The following table summarises the lattice parameter b and lattice parameter c obtained so far for 6 crystals of space group C222 that contain silver. Every value comes from a calculation with PBE, run in VASP 6.6.1.

```json
[
  {"crystal": "Al8NiAgIr2", "b (Å)": 8.52, "c (Å)": 8.525},
  {"crystal": "Al8Cu2AgPt", "b (Å)": 8.66, "c (Å)": 8.786},
  {"crystal": "Al8CuAg3", "b (Å)": 8.88, "c (Å)": 8.875},
  {"crystal": "CuAg3Au8", "b (Å)": 9.79, "c (Å)": 9.001},
  {"crystal": "In8CuAg3", "b (Å)": 9.73, "c (Å)": 9.762},
  {"crystal": "La2Mn3Ag9", "b (Å)": 10.20, "c (Å)": 10.193}
]
```

There is a general tendency for the lattice parameter b to be larger where the lattice parameter c is larger, even if not every crystal follows it. Against this trend, In8CuAg3 combines a larger lattice parameter c than CuAg3Au8 (9.762 Å versus 9.001 Å) with a lattice parameter b that is smaller (9.73 Å versus 9.79 Å).